# Calculated Young's modulus, density, elastic constant C11 and Debye temperature for crystals of space group P3m1 that contain phosphorus

In this exercise we look at 16 crystals of space group P3m1 that contain phosphorus. For each one, the Young's modulus, density, elastic constant C11 and Debye temperature were calculated with PET-OMAD-S, using UPET.

```json
[
  {"crystal": "GaInAsP3", "Young's modulus (GPa)": 59, "density (g/cm³)": 4.3, "C11 (GPa)": 103, "elastic Debye temperature (K)": 266.8},
  {"crystal": "AlIn2SbP2", "Young's modulus (GPa)": 64, "density (g/cm³)": 4.6, "C11 (GPa)": 91, "elastic Debye temperature (K)": 256.2},
  {"crystal": "In6As5P", "Young's modulus (GPa)": 68, "density (g/cm³)": 5.5, "C11 (GPa)": 97, "elastic Debye temperature (K)": 241.3},
  {"crystal": "Al2GaSb2P", "Young's modulus (GPa)": 76, "density (g/cm³)": 4.3, "C11 (GPa)": 102, "elastic Debye temperature (K)": 296.2},
  {"crystal": "Ga2In4As3P3", "Young's modulus (GPa)": 76, "density (g/cm³)": 5.1, "C11 (GPa)": 106, "elastic Debye temperature (K)": 274.2},
  {"crystal": "AlIn3P4", "Young's modulus (GPa)": 83, "density (g/cm³)": 4.3, "C11 (GPa)": 114, "elastic Debye temperature (K)": 314.8},
  {"crystal": "Ga3SbAsP", "Young's modulus (GPa)": 87, "density (g/cm³)": 5.1, "C11 (GPa)": 110, "elastic Debye temperature (K)": 298.2},
  {"crystal": "Al2InP3", "Young's modulus (GPa)": 94, "density (g/cm³)": 3.3, "C11 (GPa)": 131, "elastic Debye temperature (K)": 394.4},
  {"crystal": "Al6As5P", "Young's modulus (GPa)": 95, "density (g/cm³)": 3.5, "C11 (GPa)": 127, "elastic Debye temperature (K)": 382.9},
  {"crystal": "Ga6As5P", "Young's modulus (GPa)": 96, "density (g/cm³)": 5.1, "C11 (GPa)": 124, "elastic Debye temperature (K)": 320.6},
  {"crystal": "Al2InP2N", "Young's modulus (GPa)": 110, "density (g/cm³)": 3.6, "C11 (GPa)": 160, "elastic Debye temperature (K)": 426.6},
  {"crystal": "Al3Ga2BP6", "Young's modulus (GPa)": 114, "density (g/cm³)": 3.1, "C11 (GPa)": 143, "elastic Debye temperature (K)": 474.4},
  {"crystal": "Ga5BP2N4", "Young's modulus (GPa)": 201, "density (g/cm³)": 5.2, "C11 (GPa)": 247, "elastic Debye temperature (K)": 554.4},
  {"crystal": "AlB3P4", "Young's modulus (GPa)": 209, "density (g/cm³)": 2.8, "C11 (GPa)": 227, "elastic Debye temperature (K)": 759.2},
  {"crystal": "GaB2PN2", "Young's modulus (GPa)": 282, "density (g/cm³)": 4.3, "C11 (GPa)": 317, "elastic Debye temperature (K)": 790.5},
  {"crystal": "TaWMoP3", "Young's modulus (GPa)": 296, "density (g/cm³)": 10.5, "C11 (GPa)": 297, "elastic Debye temperature (K)": 451.3}
]
```

If we sort by elastic constant C11, GaB2PN2 comes out on top with 317 GPa and AlIn2SbP2 ends up last with 91 GPa. Comparing the columns, crystals with a higher Debye temperature mostly have a higher elastic constant C11 as well. An exception appears with AlB3P4 and TaWMoP3. Although AlB3P4 has the higher Debye temperature (759.2 K against 451.3 K), its elastic constant C11 of 227 GPa is lower than the 297 GPa of TaWMoP3. Now follow one element down its group in the periodic table: Al6As5P 127 GPa, Ga6As5P 124 GPa, In6As5P 97 GPa. The elastic constant C11 falls at each step. The mean elastic constant C11 is 241 GPa for the 3 crystals that contain nitrogen and 136 GPa for those that do not.